For 8 crystals of space group P3m1 that contain nitrogen, the density of states near the Fermi level and Fermi velocity were calculated with r2SCAN, using VASP, and are given in the following table. The structures used here are those obtained earlier by relaxation with PBEsol. The column of mean atomic masses does not derive from the calculations. It follows from the composition given by the formula.

<table>
<tr><th>crystal</th><th>DOS within 0.2 eV of the Fermi level (states/eV per atom)</th><th>mean atomic mass (u)</th><th>mean Fermi velocity (×10⁵ m/s)</th></tr>
<tr><td>NbRuN</td><td>0.65</td><td>69</td><td>4.5</td></tr>
<tr><td>AlWN2</td><td>0.65</td><td>60</td><td>2.4</td></tr>
<tr><td>NbVN</td><td>0.47</td><td>53</td><td>4.7</td></tr>
<tr><td>TiMoN</td><td>0.38</td><td>53</td><td>5.2</td></tr>
<tr><td>TaCrN2</td><td>0.38</td><td>65</td><td>4.3</td></tr>
<tr><td>HfMoCN</td><td>0.35</td><td>75</td><td>3.7</td></tr>
<tr><td>HfWN2</td><td>0.23</td><td>98</td><td>2.3</td></tr>
<tr><td>In2AsN</td><td>0.17</td><td>80</td><td>3.9</td></tr>
</table>

The density of states near the Fermi level and the mean atomic mass tend to move in opposite directions across the table. An exception is NbRuN compared with TiMoN. Although NbRuN has the higher density of states near the Fermi level, 0.65 states/eV per atom against 0.38 states/eV per atom, its mean atomic mass of 69 u is higher than the 53 u of TiMoN.